Here are 8 crystals that contain vanadium with their elastic constant C11, maximum zone-centre phonon frequency without LO shift, formation energy and elastic constant C13. These values come from MACE-MPA-0 calculations run in MACE.

```
crystal	structure	C11 (GPa)	max. phonon at Γ, no LO shift (cm⁻¹)	formation energy (eV/atom)	C13 (GPa)
TiNbVN3	P3m1	429	549.1	-1.26	212.9
Sc6VTe2	P-62m	89	186.8	-0.52	48.0
TaNb2VC4	R3m	564	681.2	-0.51	219.5
HfV2SiC2	P3m1	287	578.7	-0.47	128.6
V8CN	P4/mmm	273	646.9	-0.31	173.2
ZrVAl6	P4/mmm	160	343.7	-0.30	86.3
VCoRuSi6	I4mm	173	390.5	-0.27	129.3
VCdN2	R-3m	262	482.3	-0.26	137.0
```

On the whole, elastic constant C11 and maximum zone-centre phonon frequency without LO shift rise together here. Where the elastic constant C11 is higher, the maximum zone-centre phonon frequency without LO shift is usually higher as well. Compare TiNbVN3 with V8CN. Although TiNbVN3 has the higher elastic constant C11, 429 GPa against 273 GPa, its maximum zone-centre phonon frequency without LO shift of 549.1 cm⁻¹ is lower than that of V8CN, 646.9 cm⁻¹. If you sort by maximum zone-centre phonon frequency without LO shift, TaNb2VC4 comes out on top with 681.2 cm⁻¹ and Sc6VTe2 at the bottom with 186.8 cm⁻¹.